### Maximum zone-centre phonon frequency without LO shift, Debye temperature and bulk modulus for a set of crystals that contain magnesium

We computed the maximum zone-centre phonon frequency without LO shift, Debye temperature and bulk modulus of 11 crystals that contain magnesium with rigid-ion Morse in LAMMPS. The values are listed below.

| crystal | structure | max. phonon at Γ, no LO shift (cm⁻¹) | elastic Debye temperature (K) | bulk modulus (GPa) |
|---|---|---|---|---|
| SrMgO2 | P4/mmm | 585.4 | 493 | 95.5 |
| Mg3Zn4O7 | R3m | 715.0 | 409 | 137.6 |
| Mg4ZnO5 | C2/m | 664.7 | 768 | 172.3 |
| Mg4SiGeO8 | I-4 | 887.9 | 470 | 112.9 |
| MgZnSn2O6 | Pmc2_1 | 785.4 | 570 | 147.5 |
| Mg3Zn2O5 | C2/m | 665.2 | 718 | 176.3 |
| MgZnO2 | R-3m | 706.3 | 697 | 178.9 |
| MgZnSn2O6 | Cm | 762.5 | 364 | 91.1 |
| MgCo5O6 | Cm | 635.8 | 385 | 117.2 |
| MgZnO2 | P4/mmm | 661.4 | 696 | 178.0 |
| Mg2Zn5O7 | R3m | 711.8 | 398 | 142.0 |

Looking down the table, one sees that the bulk modulus mostly follows the Debye temperature: crystals with a higher Debye temperature usually have a higher bulk modulus. SrMgO2 is an exception to this trend: its Debye temperature is higher than that of Mg2Zn5O7 (493 K against 398 K), yet its bulk modulus is lower (95.5 GPa against 142.0 GPa). The highest bulk modulus in the table belongs to MgZnO2 (R-3m), with 178.9 GPa, and the lowest bulk modulus to MgZnSn2O6 (Cm), with 91.1 GPa. Averaged over the 8 crystals that contain zinc, the bulk modulus is 153.0 GPa. For the others, the mean is 108.5 GPa.